This table holds calculated Fermi velocity and density of states near the Fermi level for 13 crystals of space group I4/mmm. The method is LDA, and the program is Quantum ESPRESSO. Before these calculations, the structures had been relaxed with PBE. The mean atomic mass is not a calculated result. It follows from the formula.

```
crystal  mean Fermi velocity (×10⁵ m/s)  DOS within 0.2 eV of the Fermi level (states/eV per atom)  mean atomic mass (u)
Mn2Ni                             2.253                                                       1.72                 56.19
Co2Cu                             3.270                                                       1.00                 60.47
Hf2Cd                             3.286                                                       0.71                156.46
FeNi2                             3.407                                                       0.89                 57.74
Fe2Ni                             3.503                                                       0.83                 56.79
Co2Pd                             3.590                                                       0.93                 74.76
MnAu2                             7.438                                                       0.35                149.63
Au2Pt                             7.550                                                       0.46                196.34
Cu2Pt                             7.608                                                       0.39                107.39
Ag2Pt                             7.829                                                       0.44                136.94
Al2Pt                             9.697                                                       0.24                 83.01
CdHg2                            10.735                                                       0.30                171.20
In                               14.089                                                       0.46                114.82
```

Crystals with a higher density of states near the Fermi level mostly have a lower Fermi velocity. Compare In and MnAu2. The density of states near the Fermi level of In is higher, 0.46 states/eV per atom against 0.35 states/eV per atom, but its Fermi velocity is higher: 14.089 ×10⁵ m/s against 7.438 ×10⁵ m/s. Split the table: 3 crystals contain nickel. Their mean Fermi velocity is 3.054 ×10⁵ m/s, against 7.509 ×10⁵ m/s for the rest.